Calculated with PET-OMat-S in UPET: minimum optical phonon frequency, formation energy, mean nearest-neighbour distance and maximum zone-centre phonon frequency without LO shift for 9 crystals of space group Imm2.

| crystal | min. optical phonon at Γ (cm⁻¹) | formation energy (eV/atom) | mean nearest-neighbour distance (Å) | max. phonon at Γ, no LO shift (cm⁻¹) |
|---|---|---|---|---|
| TiVMoN3 | -196.4 | -1.008 | 2.07 | 603 |
| NbW3C4 | 165.0 | -0.195 | 2.20 | 752 |
| Ge9C | 64.2 | 0.211 | 2.30 | 596 |
| Pt7Si4 | 32.5 | -0.558 | 2.45 | 392 |
| LaZnCu | 50.6 | -0.298 | 2.79 | 163 |
| TiTaNbN3 | -80.2 | -1.237 | 2.15 | 565 |
| Al2NiCu | 135.8 | -0.322 | 2.50 | 379 |
| TaNb2P3 | 64.3 | -0.964 | 2.54 | 386 |
| TiAl2Cu | 143.9 | -0.195 | 2.67 | 374 |

A higher formation energy generally goes with a higher minimum optical phonon frequency here, though not in every case. Ge9C and Al2NiCu go against this: Ge9C has the higher formation energy (0.211 eV/atom against -0.322 eV/atom) but the lower minimum optical phonon frequency (64.2 cm⁻¹ against 135.8 cm⁻¹). Formation energy spans from -1.237 eV/atom for TiTaNbN3 to 0.211 eV/atom for Ge9C. Imaginary frequencies are written as negative values here. Any such value means the structure is not stable in this form.